**Calculated minimum direct gap, ionisation energy and electron affinity of sheets that contain magnesium**

Calculated with PBE+D3 in SIESTA 5.4.2, the minimum direct gap, ionisation energy and electron affinity of 6 sheets that contain magnesium are collected in the table below.

```
crystal	form	minimum direct gap (eV)	ionisation energy (eV)	electron affinity (eV)
MgCdI4	single layer	2.626	6.145	3.749
MgCdBr4	single layer	3.659	7.048	3.454
MgH2O2	2 layers	4.145	4.550	0.405
MgCdCl4	single layer	4.370	7.882	3.538
MgBr2	3 layers	4.776	7.204	2.436
MgCl2	4 layers	5.697	8.063	2.373
```

Where minimum direct gap is larger, ionisation energy is usually higher too. Against the tendency, MgH2O2 shows a larger minimum direct gap than MgCdI4 (4.145 eV vs. 2.626 eV), while its ionisation energy is lower (4.550 eV vs. 6.145 eV). Of all entries, MgCl2 has the largest minimum direct gap at 5.697 eV, while MgCdI4 has the smallest at 2.626 eV. Splitting the table, the 3 crystals that contain cadmium average 3.552 eV in minimum direct gap, while the remaining ones average 4.873 eV.